Here are 19 crystals that contain oxygen with their formation energy and density. The values come from MACE-MPA-0 calculations run in MACE.

| crystal | structure | formation energy (eV/atom) | density (g/cm³) |
|---|---|---|---|
| BeAlGaO4 | P2_1/m | -2.65 | 3.619 |
| BaTi3Pb2O9 | P3m1 | -2.72 | 7.076 |
| ZrHfSn2O8 | I-4 | -2.64 | 7.453 |
| SrZrNbPbO6 | I-4 | -2.74 | 6.749 |
| CdCu2O3 | P3m1 | -0.70 | 6.020 |
| HfGeO3 | cubic perovskite | -2.30 | 7.190 |
| LiLaZrTiO6 | P2/m | -3.17 | 4.987 |
| SiGeO4 | P-3m1 | -2.30 | 2.377 |
| Ca2HfRuO6 | I4/m | -2.71 | 6.041 |
| Cu2HgSiO4 | Pmn2_1 | -1.29 | 6.866 |
| ScInO3 | Cm | -2.64 | 5.306 |
| ZnAl2O4 | I4/mmm | -1.56 | 3.936 |
| Ca2ZrTiO6 | P4/mmm | -3.20 | 4.006 |
| LuZr2AlO7 | Imma | -3.10 | 6.028 |
| MgZnAl3InO8 | Cm | -2.58 | 4.555 |
| Si3GeO8 | C2 | -2.68 | 2.510 |
| ZrSnPb2O6 | R3m | -2.07 | 8.081 |
| La2O3 | P6/mmm | -3.36 | 4.725 |
| TiSi3O8 | Immm | -2.83 | 4.143 |

Of all the crystals listed, ZrSnPb2O6 has the highest density and SiGeO4 the lowest density: 8.081 g/cm³ and 2.377 g/cm³, respectively. There's no clear trend linking the density to the formation energy among these crystals. Compare ScInO3 (formation energy -2.64 eV/atom, density 5.306 g/cm³) with Si3GeO8 (formation energy -2.68 eV/atom, density 2.510 g/cm³): close in the first, clearly apart in the second. Whether each of these crystals can actually be made isn't something these calculations reveal, and some of them exist only on paper.